Below are effective electron mass and band gap of 8 crystals that contain oxygen. The values come from vdW-DF-cx calculations run in SIESTA 5.4.2. All structures were relaxed with rev-vdW-DF2 before these calculations. Mean atomic mass is not a calculated result. It follows from the formula.

```
crystal     structure  electron mass (mₑ)  band gap (eV)  mean atomic mass (u)
MoO3             Pnma               0.907           1.65                    36
FeSbO3           P4mm               2.948           0.56                    45
MgGe2Sn3O6       P4mm               0.456           1.30                    52
Sn5O6          P2_1/c               0.673           1.69                    63
VPb3PO8           R3m               1.030           3.05                    64
Pb3AsPO8          R3m               0.586           2.96                    66
NbPb3PO8          R3m               0.648           2.77                    67
TaPb3PO8          R3m               0.641           2.73                    74
```

VPb3PO8 has the largest band gap, 3.05 eV. FeSbO3 has the smallest, 0.56 eV. A larger band gap generally goes with a higher mean atomic mass, though not in every case. An exception: VPb3PO8 has a larger band gap than TaPb3PO8 (3.05 eV, 2.73 eV), while its mean atomic mass of 64 u is lower than the 74 u of TaPb3PO8. Mean band gap: 2.88 eV for the 4 crystals that contain lead, 1.30 eV for the rest. Band gap drops steadily along the series VPb3PO8 3.05 eV, NbPb3PO8 2.77 eV, TaPb3PO8 2.73 eV.